Results for crystals that contain antimony, volume per atom and Poisson's ratio

Below are the volume per atom and Poisson's ratio for 12 crystals that contain antimony, calculated with PBEsol as implemented in VASP. The mean atomic mass in the table is not a calculated result but follows directly from the formula.

| crystal | mean atomic mass (u) | volume per atom (Å³) | Poisson's ratio |
|---|---|---|---|
| B3SbAsP (P3m1) | 43.3 | 14.33 | 0.166 |
| Ga3SbAsP (Imm2) | 72.8 | 23.59 | 0.248 |
| Mg6Sb3As (R-3m) | 58.6 | 27.34 | 0.265 |
| Mg6SbAs2P (Fmm2) | 44.8 | 24.31 | 0.265 |
| Al4SbAs2P (R3m) | 51.3 | 23.77 | 0.272 |
| Sc4Sb3As (Pm-3m) | 77.5 | 23.42 | 0.274 |
| AlGa2InSb4 (P-42m) | 96.0 | 30.19 | 0.275 |
| GeSb (rock salt) | 97.2 | 23.57 | 0.278 |
| NiSbS (P2_13) | 70.8 | 16.74 | 0.279 |
| MgZnSi2Sb2As2 (C2) | 67.4 | 25.33 | 0.292 |
| MgPtSb (half-Heusler) | 113.7 | 20.57 | 0.336 |
| BiSbTe2Se (C2) | 133.0 | 30.50 | 0.378 |

Crystals with a higher mean atomic mass tend to have a higher Poisson's ratio as well, though the trend is not strict. This does not hold for Ga3SbAsP and Al4SbAs2P: the mean atomic mass of Ga3SbAsP is higher (72.8 u compared with 51.3 u), but its Poisson's ratio is lower, 0.248 against 0.272. The same happens with Sc4Sb3As and MgZnSi2Sb2As2, where Sc4Sb3As has a higher mean atomic mass of 77.5 u against 67.4 u for MgZnSi2Sb2As2 and still ends up with a lower Poisson's ratio, 0.274 as opposed to 0.292. Splitting the table, the 4 crystals that contain phosphorus come to a mean Poisson's ratio of 0.238, and the others to 0.297. BiSbTe2Se has the highest Poisson's ratio in the table at 0.378, while B3SbAsP has the lowest at 0.166.